For 9 crystals of space group P-3m1 I ran PBE calculations in the unnamed code. The table gives the resulting density and volume per atom. The mean atomic mass column comes straight from the formula. Volumes from PBE tend to be a little too large. The densities are therefore slightly too low.

```
crystal	mean atomic mass (u)	density (g/cm³)	volume per atom (Å³)
Sc3Cl2	41	2.9	23.2
Zr2H3	37	4.8	12.7
TiW2C3	75	12.1	10.3
Si3Cl2	31	1.8	29.3
La2HfO2	98	6.7	24.2
Li2B3	9	1.9	8.3
Mg2Ti2O3	27	4.2	10.9
GaIn5P6	69	5.6	20.6
Hf2SnO6	64	9.5	11.2
```

A higher density tends to go with a higher mean atomic mass, though not in every case. Compare Zr2H3 and Sc3Cl2. The density of Zr2H3 is higher (4.8 g/cm³ against 2.9 g/cm³), but its mean atomic mass, 37 u, is lower than that of Sc3Cl2, 41 u. More room per atom explains the result. Sc3Cl2 has heavier atoms than Zr2H3, but a volume per atom of 23.2 Å³ against 12.7 Å³ makes it the less dense of the two. The density ranges from 1.8 g/cm³ for Si3Cl2 to 12.1 g/cm³ for TiW2C3.